### Crystals that contain titanium, formation energy and mean nearest-neighbour distance from calculation

We report calculated formation energy and mean nearest-neighbour distance for 15 crystals that contain titanium. Calculations used PET-OMat-S in UPET.

```
crystal	structure	formation energy (eV/atom)	mean nearest-neighbour distance (Å)
Ti2Nb	P-3m1	0.099	2.88
TiMo3	P4/mmm	-0.099	2.73
TiTaRe2	P4mm	-0.225	2.73
Ti2CuMo	Heusler	-0.115	2.70
Ti3Sb	Pm-3n	-0.383	2.69
TiGa2	P6/mmm	-0.283	2.65
Ti2MnRh	P4/mmm	-0.631	2.60
TiAlCu6	Pmm2	-0.121	2.56
Ti2NbMoSi8	Pmm2	-0.420	2.51
La4TiAs4C	P-6m2	-0.717	2.51
Ti2Co3Ni	Amm2	-0.284	2.48
Ti4Sn2CN	P-3m1	-0.943	2.33
Ti3C2	P6_3/mmc	-0.739	2.10
ZrTi7N4	Cm	-1.330	2.09
TiMoN	I4_1md	-0.857	2.04
```

The data show a general trend of mean nearest-neighbour distance rising with formation energy. Compared with Ti3Sb, TiAlCu6 has a higher formation energy (−0.121 eV/atom against −0.383 eV/atom), while its mean nearest-neighbour distance is smaller (2.56 Å against 2.69 Å). The highest formation energy is found for Ti2Nb, the lowest formation energy for ZrTi7N4. The synthesisability of these crystals is outside the scope of such calculations. Some have not been prepared and are known only theoretically.